# Isotopically pure lattice thermal conductivity at 300 K, maximum zone-centre phonon frequency without LO shift and band gap of crystals of space group P-4m2

For this report, 20 crystals of space group P-4m2 were studied. Their isotopically pure lattice thermal conductivity at 300 K, maximum zone-centre phonon frequency without LO shift and band gap, as calculated with PBEsol in VASP, are shown in the table.

```
crystal	lattice thermal conductivity at 300 K, single isotopes (W/(m K))	max. phonon at Γ, no LO shift (cm⁻¹)	band gap (eV)
CdHgS2	2.07	279	0.188
ZnCdSe2	7.41	202	0.720
GaInSb2	12.26	202	0.000
MgCd3O4	12.55	522	0.174
ZnCdO2	17.42	495	0.000
ZnSnAs2	19.06	237	0.000
Al3InP4	27.93	450	1.432
Al5GaSb6	31.41	335	0.907
In4AsP3	32.74	321	0.297
ZnBeS2	33.27	566	2.936
Al5GaAs6	40.08	386	1.322
Al5GaP6	42.28	478	1.437
Ga4AsP3	42.46	372	1.297
Ga3InP4	45.46	368	1.290
Be4Te3Se	66.30	556	1.734
ScGa5N6	80.39	722	1.764
ScAlN2	83.52	653	2.056
GePbC2	110.86	632	0.430
GeSnC2	240.82	683	1.245
GeSiC2	344.20	778	1.378
```

Crystals with a higher maximum zone-centre phonon frequency without LO shift mostly have a higher isotopically pure lattice thermal conductivity at 300 K as well, although this is a tendency and not a strict rule. MgCd3O4 and Ga3InP4 go against this tendency. MgCd3O4 has the higher maximum zone-centre phonon frequency without LO shift of the two (522 cm⁻¹ against 368 cm⁻¹), but its isotopically pure lattice thermal conductivity at 300 K (12.55 W/(m K)) is lower than that of Ga3InP4 (45.46 W/(m K)). The series Al5GaP6 42.28 W/(m K), Al5GaAs6 40.08 W/(m K), Al5GaSb6 31.41 W/(m K) changes only one element, which moves down a group of the periodic table. The isotopically pure lattice thermal conductivity at 300 K decreases at each step. It is common for PBEsol to give band gaps that are smaller than those found in measurements.